## Density of states near the Fermi level, bulk modulus and mean nearest-neighbour distance of crystals that contain silicon

This brief covers 7 crystals that contain silicon. Their density of states near the Fermi level, bulk modulus and mean nearest-neighbour distance were calculated with PBE, run in VASP.

| crystal | DOS within 0.2 eV of the Fermi level (states/eV per atom) | bulk modulus (GPa) | mean nearest-neighbour distance (Å) |
|---|---|---|---|
| La3InSi (Pm-3m) | 1.120 | 37.22 | 3.085 |
| YbNi2SiGe (I4mm) | 0.617 | 102.62 | 2.466 |
| Pd2Si (antifluorite) | 0.600 | 159.55 | 2.481 |
| NiIrSi2 (Pmc2_1) | 0.338 | 185.43 | 2.345 |
| ZrSiTe (P4/nmm) | 0.266 | 37.95 | 2.792 |
| Si2GeC (P-4m2) | 0.188 | 112.99 | 2.081 |
| Si7C (P-43m) | 0.047 | 104.41 | 2.138 |

- Where the mean nearest-neighbour distance is larger, the density of states near the Fermi level is mostly higher too.
- Compare ZrSiTe with YbNi2SiGe: the mean nearest-neighbour distance is 2.792 Å against 2.466 Å, so larger for ZrSiTe, while the density of states near the Fermi level of ZrSiTe is lower, 0.266 states/eV per atom against 0.617 states/eV per atom.
- Values of density of states near the Fermi level range from 0.047 states/eV per atom for Si7C to 1.120 states/eV per atom for La3InSi.